### Crystals of three elements and their density and volume per atom

We used MACE with MACE-MPA-0 to calculate the density and volume per atom of 8 crystals of three elements. The table shows the values.

```
crystal	structure	density (g/cm³)	volume per atom (Å³)
Ag2GeS3	Cmc2_1	4.59	23.169
Ti2SiGe	C2/m	5.31	15.347
LiBiSe2	R-3m	6.32	24.559
NbAlFe2	Heusler	7.39	13.003
TiNb7N8	Pmmm	7.78	10.808
Co2CuGe2	Pmma	8.43	12.868
Co2NiCu	Pmm2	8.94	11.153
CoWSi	P3_112	11.86	12.640
```

Where the density is higher, the volume per atom is usually smaller. For CoWSi and TiNb7N8 the order is not as expected. CoWSi has a higher density (11.86 g/cm³ against 7.78 g/cm³) and a larger volume per atom (12.640 Å³ against 10.808 Å³). The higher density of CoWSi relative to TiNb7N8 comes from its heavier atoms. The mean atomic mass is 90.29 u for CoWSi and 50.64 u for TiNb7N8. This outweighs the larger volume per atom of CoWSi. The largest volume per atom in the table is that of LiBiSe2, 24.559 Å³. The smallest is that of TiNb7N8, 10.808 Å³. For the 3 crystals that contain cobalt, the mean volume per atom is 12.220 Å³, against 17.377 Å³ for the rest.